Using SIESTA with LDA, we calculated the formation energy and volume per atom of 11 crystals that contain zirconium. The results are tabulated here.

| crystal | formation energy (eV/atom) | volume per atom (Å³) |
|---|---|---|
| ZrHfTiSe6 (R3) | -1.32 | 22.4 |
| ZrHfTi2S8 (P2/m) | -1.69 | 19.1 |
| Sc2ZrRu3P3 (Amm2) | -1.28 | 14.5 |
| ZrSi4Ge2C3 (Imm2) | 0.08 | 14.5 |
| ZrTi2TaSi8 (Pmm2) | -0.63 | 14.4 |
| BaNaZr2O6 (P4/mmm) | -3.34 | 14.1 |
| BaSrZr2O6 (Pmm2) | -3.86 | 14.0 |
| ZrWO5 (Pm) | -3.10 | 13.1 |
| ZrTi2Pb3O9 (Cmmm) | -2.75 | 12.6 |
| Zr4TiN5 (R-3m) | -2.39 | 11.2 |
| ZrHfO4 (I4_1/a) | -3.98 | 10.7 |

- The largest volume per atom in the table belongs to ZrHfTiSe6 (22.4 Å³), the smallest to ZrHfO4 (10.7 Å³).
- Crystals with a higher formation energy tend to have a larger volume per atom as well.
- Compared with ZrHfTi2S8, ZrTi2TaSi8 has a higher formation energy (-0.63 eV/atom versus -1.69 eV/atom) and yet a smaller volume per atom (14.4 Å³ versus 19.1 Å³).
- Likewise, Zr4TiN5 shows a higher formation energy than BaNaZr2O6 (-2.39 eV/atom versus -3.34 eV/atom), while its volume per atom (11.2 Å³) is smaller than that of BaNaZr2O6 (14.1 Å³).

No conclusion on whether these crystals can be made follows from the calculations, and some have never been made.